Using Quantum ESPRESSO 7.5 and PBE, we calculated the Young's modulus, volume per atom and Poisson's ratio of 9 crystals that contain oxygen, and the table that follows lists them for each crystal.

| crystal | Young's modulus (GPa) | volume per atom (Å³) | Poisson's ratio |
|---|---|---|---|
| NaLuO2 (I4_1/amd) | 175 | 12.7 | 0.23 |
| MgSiO3 (R3c) | 336 | 8.6 | 0.24 |
| ZnAl2O4 (spinel) | 255 | 9.8 | 0.28 |
| BaTaO3 (cubic perovskite) | 239 | 14.0 | 0.28 |
| MgSnO3 (cubic perovskite) | 183 | 13.0 | 0.30 |
| NaLaO2 (I4_1/amd) | 96 | 16.7 | 0.31 |
| In2O3 (R-3c) | 155 | 13.2 | 0.32 |
| In2CdO4 (spinel) | 119 | 14.4 | 0.34 |
| ZrCdO3 (R32) | 103 | 13.7 | 0.37 |

The volume per atom ranges from 8.6 Å³ for MgSiO3 up to 16.7 Å³ for NaLaO2. On the whole, the volume per atom falls as the Young's modulus rises: where the Young's modulus is higher, the volume per atom is usually smaller. You can see an exception in BaTaO3 and NaLuO2: BaTaO3 has the higher Young's modulus of the two, 239 GPa compared with 175 GPa, and still its volume per atom (14.0 Å³) is larger than that of NaLuO2 (12.7 Å³). The densities from PBE are usually slightly too low, since the volumes it gives are slightly larger than measured.